Crystals that contain zinc compared by volume per atom and density

The table below lists the calculated volume per atom and density of 10 crystals that contain zinc. All values were obtained with PBEsol in the unnamed code.

```
crystal       structure  volume per atom (Å³)  density (g/cm³)
K2ZnCdAs2         P-6m2                  27.8             4.05
Zn5CdTe5O          P3m1                  26.1             5.79
TiZnCu2Se2S2       Aem2                  19.9             4.82
Zn6Te4SeS         P-4m2                  25.4             5.52
ZnBi2O6          Pmn2_1                  13.4             8.01
ZnPb3Te4          P-43m                  41.2             6.03
ZnNiAg2          P4/mmm                  14.2             9.95
Ca5Zn2O7           C2/m                  12.5             4.22
MgZnCd2Te4           Pm                  32.3             5.30
ZnAg          CsCl type                  15.1             9.51
```

Of all entries, Ca5Zn2O7 shows the smallest volume per atom, 12.5 Å³, and ZnPb3Te4 the largest, 41.2 Å³. For these crystals, knowing the density says little about the volume per atom.

Mean atomic mass divided by volume per atom gives the density. When these are expressed in u and Å³, the result times 1.6605 is the density in g/cm³. If the table is split into the 4 crystals that contain tellurium and the remainder, the mean volume per atom is 31.2 Å³ in the first group and 17.1 Å³ in the second.